Using GPAW with r2SCAN, we computed the volume per atom and density of 13 crystals that contain sulfur. The results are listed in the table. The mean atomic mass in the table was not a result of the calculations but followed directly from the formula of each crystal.

```
crystal                    volume per atom (Å³)  mean atomic mass (u)  density (g/cm³)
Hg2SeS (P-4m2)                            28.04                128.05              7.6
SnPb3S4 (Cmmm)                            26.07                108.57              6.9
Cd4Hg2Se5S (P3m1)                         28.52                106.48              6.2
VPbS3 (cubic perovskite)                  20.23                 70.86              5.8
Zn2SeS (P-6m2)                            17.68                 60.45              5.7
ScTlS2 (P6_3/mmc)                         23.15                 78.36              5.6
GeSnTeS (P4/mmm)                          26.26                 87.75              5.5
NbSnS2 (P6_3/mmc)                         21.00                 68.93              5.5
Cd3TeS2 (P3m1)                            28.29                 88.16              5.2
ZnCd2SeS2 (I-4m2)                         24.24                 72.22              4.9
SrSnS3 (cubic perovskite)                 25.06                 60.50              4.0
K2HgSnTe2S2 (Fmm2)                        37.42                 89.60              4.0
Li2S (Pn-3m)                              23.97                 15.31              1.1
```

I found that a higher mean atomic mass usually went together with a larger volume per atom. This did not hold for Hg2SeS and K2HgSnTe2S2. The mean atomic mass of Hg2SeS was higher, 128.05 u against 89.60 u, yet its volume per atom was smaller, 28.04 Å³ against 37.42 Å³. Splitting the table into the 3 crystals that contain mercury and the rest gave a mean volume per atom of 31.33 Å³ for the first group and 23.59 Å³ for the second. With a mean atomic mass of 88.16 u, Cd3TeS2 was almost level with K2HgSnTe2S2, which had 89.60 u. The volume per atom of the two, however, was 28.29 Å³ and 37.42 Å³, a clear difference. The volume per atom ranged from 17.68 Å³ for Zn2SeS to 37.42 Å³ for K2HgSnTe2S2. Whether each of these crystals can be made was not shown by these calculations, and a few of them exist only on paper.